In this exercise we work with 8 films with (001) faces, whose mean nearest-neighbour distance and density of states near the Fermi level were computed at the PBE+D3(BJ) level in CP2K.

```
crystal       crystal structure                     film  mean nearest-neighbour distance (Å)  DOS within 0.2 eV of the Fermi level (states/eV per atom)
SrCuO2(001)                Cmcm                    5.9 Å                                 2.05                                                      0.722
Cu(001)                       –   7 Å, Cu at the surface                                 2.53                                                      0.349
CuSn(001)                     –   7 Å, Sn at the surface                                 2.53                                                      0.280
CuSb(001)                     –   7 Å, Sb at the surface                                 2.53                                                      0.291
AlCu(001)                     –   7 Å, Al at the surface                                 2.53                                                      0.478
Al4Cu(001)                    –  12 Å, Al at the surface                                 2.63                                                      0.392
Al3InCu(001)                  –  12 Å, In at the surface                                 2.66                                                      0.447
CaSi(001)                  Cmcm                    7.7 Å                                 2.74                                                      0.465
```

Within this table, mean nearest-neighbour distance and density of states near the Fermi level show no clear relation. The mean nearest-neighbour distance ranges from 2.05 Å for SrCuO2(001) up to 2.74 Å for CaSi(001).